## A table of outward shift of the neighbours, maximum shift of a host atom and defect formation energy for point defects in crystals that contain aluminium

Here we look at 9 point defects in crystals that contain aluminium. For each one, PBEsol calculations in VASP gave the outward shift of the neighbours, maximum shift of a host atom and defect formation energy shown in the table.

```
crystal,crystal structure,defect,mean outward shift of neighbours (Å),max. shift of a host atom (Å),defect formation energy (eV)
AlGa2Sb2As,Imm2,"As-on-Sb antisite (next to 4 Ga), cell of 30 atoms",-0.136,0.148,-0.34
AlGaSbAs,R3m,"Al-on-Ga antisite, cell of 28 atoms",0.002,0.009,-0.17
AlGaIn2O4,P-3m1,"In-on-Ga antisite, cell of 32 atoms",0.117,0.117,1.70
Al3InAs3P,Amm2,"As-on-In antisite, cell of 32 atoms",-0.007,0.016,1.72
Al4Co3Ru,P4/mmm,"Co-on-Al antisite (8-fold site), cell of 32 atoms",-0.019,0.039,2.04
AlGa3In4N8,P-4,"N vacancy (next to 1 Al, 2 Ga and 1 In), cell of 31 atoms",0.022,0.314,3.03
AlGa2PN2,P3m1,"Ga vacancy (site 2 of 4), cell of 35 atoms",0.205,0.296,3.16
AlGaAsP,Pmm2,"Al-on-P antisite, cell of 32 atoms",0.120,0.212,3.43
Al2GaB3N6,Cm,"B vacancy (site 3 of 3), cell of 35 atoms",0.427,0.657,5.87
```

Among these crystals, the Al-on-Ga antisite in AlGaSbAs has the smallest maximum shift of a host atom (0.009 Å) and the B vacancy in Al2GaB3N6 the largest (0.657 Å). There is a clear tendency in the table. Crystals whose defect formation energy is higher usually have a maximum shift of a host atom that is larger. Not every pair follows this. For the As-on-In antisite in Al3InAs3P and the As-on-Sb antisite in AlGa2Sb2As the defect formation energy is 1.72 eV and -0.34 eV, and the maximum shift of a host atom is 0.016 Å and 0.148 Å, so the As-on-In antisite in Al3InAs3P has the higher defect formation energy but the smaller maximum shift of a host atom. Mean maximum shift of a host atom: 0.422 Å for the 3 crystals that contain nitrogen, 0.090 Å for all others. We treat the defects as neutral and take the pure elements as the source and sink of atoms for their energies.